**Density of states near the Fermi level and Fermi velocity of crystals of three elements**

For 11 crystals of three elements I calculated the density of states near the Fermi level and Fermi velocity with PBE in SIESTA. The results are in the table that follows. The geometries come from an earlier relaxation with PBEsol. I derived the mean atomic mass from each formula. It is not an output of the calculations.

```
crystal	DOS within 0.2 eV of the Fermi level (states/eV per atom)	mean Fermi velocity (×10⁵ m/s)	mean atomic mass (u)
TaNbMo2 (Heusler)	0.582	8.138	116.44
ZrZn2Ge (P4/mmm)	0.299	7.651	73.65
ZrHfN2 (R-3m)	0.307	8.504	74.43
TiAlRu2 (Heusler)	0.880	3.371	69.25
LiGaAg2 (Heusler)	0.263	12.460	73.10
Mn2ZnAl (P4/mmm)	0.673	3.732	50.56
Ca2ZnAg (Amm2)	0.657	4.794	63.35
CoNiCu2 (I-4m2)	1.214	2.199	61.18
KAuO2 (P-3m1)	0.496	2.606	67.02
Al2NiCu (P2/m)	0.360	6.721	44.05
ScAlAg2 (Heusler)	0.380	5.969	71.92
```

Crystals with a higher Fermi velocity tend to have a lower density of states near the Fermi level, though not in every case. One exception is TaNbMo2: its Fermi velocity is higher than that of Al2NiCu (8.138 ×10⁵ m/s against 6.721 ×10⁵ m/s), yet its density of states near the Fermi level is higher (0.582 states/eV per atom against 0.360 states/eV per atom).